### Crystals that contain fluorine and their calculated band gaps

The table gives the band gaps calculated for 9 crystals that contain fluorine. The calculations were performed with VASP at the SCAN level. Prior to these calculations, all structures were relaxed at the PBE level. The mean atomic mass in the table is not a result of the calculations but follows directly from the chemical formula.

| crystal | structure | band gap (eV) | mean atomic mass (u) |
|---|---|---|---|
| CsKF2 | P4/mmm | 5.52 | 52.5 |
| Na3HF2 | C2/m | 4.73 | 18.0 |
| Ba2HCl2F | P-4m2 | 4.37 | 60.9 |
| Cs2IF | P4/mbm | 3.59 | 102.9 |
| FeCoF4 | Cmmm | 0.20 | 31.8 |
| InH2F | P4/mmm | 0.00 | 34.0 |
| TlH2F | P4/mmm | 0.00 | 56.3 |
| GaH2F | P4/mmm | 0.00 | 22.7 |
| Cu2NF | P-4m2 | 0.00 | 40.0 |

The band gap does not vary in any systematic way with the mean atomic mass for these crystals.